The following table gives the distance to the site's neighbours and change in volume per atom of 10 oxygen-doped crystals. Every value in it was calculated with PET-OMat-S in UPET 0.3.1.

```
crystal	crystal structure	defect	mean distance to neighbours (Å)	change in volume (%)
ZrAlB4	Pmmm	O-doped, cell of 24 atoms	1.8101	2.65
Si3N4	I-43d	O-doped, cell of 28 atoms	1.8273	-0.23
NaGe2N3	Cmc2_1	O-doped, cell of 36 atoms	1.8689	0.04
ScAlN2	P3m1	O-doped, cell of 36 atoms	2.1097	0.10
Ga3InN4	P3m1	O-doped, cell of 32 atoms	2.1292	0.03
AlIn3N4	Pm	O-doped, cell of 32 atoms	2.1625	0.25
ZrTiN	Cmmm	O-doped, cell of 24 atoms	2.1739	-0.08
PdS	P4_2/m	O-doped, cell of 32 atoms	2.2112	-2.22
InAs	wurtzite	O-doped, −2% biaxial strain in the (0001) plane, cell of 36 atoms	2.3335	-1.10
KCl	Immm	O-doped, −1% biaxial strain in the (110) plane, cell of 32 atoms	2.8848	-1.20
```

As a rough rule, the larger the distance to the site's neighbours, the smaller the change in volume per atom, with some exceptions. Not every pair fits. For O-doped AlIn3N4 and O-doped Si3N4 the distance to the site's neighbours is 2.1625 Å and 1.8273 Å, the change in volume per atom 0.25 % and -0.23 %, so O-doped AlIn3N4 has the larger change in volume per atom in spite of its larger distance to the site's neighbours.